# Crystals of two elements: minimum optical phonon frequency and density

For 11 crystals of two elements, the minimum optical phonon frequency and density were calculated with PBEsol+D3 in SIESTA. The values are given below.

| crystal | min. optical phonon at Γ (cm⁻¹) | density (g/cm³) |
|---|---|---|
| InSe (C2/m) | 42.52 | 6.41 |
| CdF2 (fluorite) | 222.91 | 6.40 |
| InSe (R3m) | 38.50 | 5.59 |
| GaSb (wurtzite) | 33.77 | 5.57 |
| GaAs (wurtzite) | 51.84 | 5.27 |
| BaF2 (fluorite) | 195.08 | 5.05 |
| SnS2 (CdI2 type) | 212.81 | 4.63 |
| AlN (NiAs type) | 207.03 | 4.03 |
| MgO2 (Pa-3) | 210.50 | 3.29 |
| AlN (wurtzite) | 236.37 | 3.27 |
| Si5C3 (P-43m) | 238.77 | 2.92 |

Where the minimum optical phonon frequency is higher, the density is mostly lower. CdF2 and BaF2 run against this. CdF2 has the higher minimum optical phonon frequency (222.91 cm⁻¹ against 195.08 cm⁻¹), but its density, 6.40 g/cm³, is higher than the 5.05 g/cm³ of BaF2. InSe (C2/m) has the highest density (6.41 g/cm³) and Si5C3 the lowest density (2.92 g/cm³).